# Crystals that contain fluorine: net spin moment per atom and volume per atom

This entry collects net spin moment per atom and volume per atom for 8 crystals that contain fluorine. None of the values is measured: I calculated all of them in VASP 6.6.1 with PBEsol.

| crystal | structure | net moment per atom (μB) | volume per atom (Å³) |
|---|---|---|---|
| In2FeF4 | I4/mmm | 0.57 | 16.263 |
| Cs2NaFeF6 | Fm-3m | 0.50 | 16.358 |
| VPF | Cmmm | 0.36 | 14.165 |
| CsKMnF6 | F-43m | 0.33 | 17.627 |
| BaMnPF | P4/nmm | 0.32 | 18.432 |
| Cs2KCrF6 | Fm-3m | 0.30 | 17.875 |
| RbTlNiF4 | I4mm | 0.29 | 16.163 |
| LiTlNiF4 | I4mm | 0.29 | 15.175 |

Sorting the crystals by net spin moment per atom brings no clear order into their volume per atom.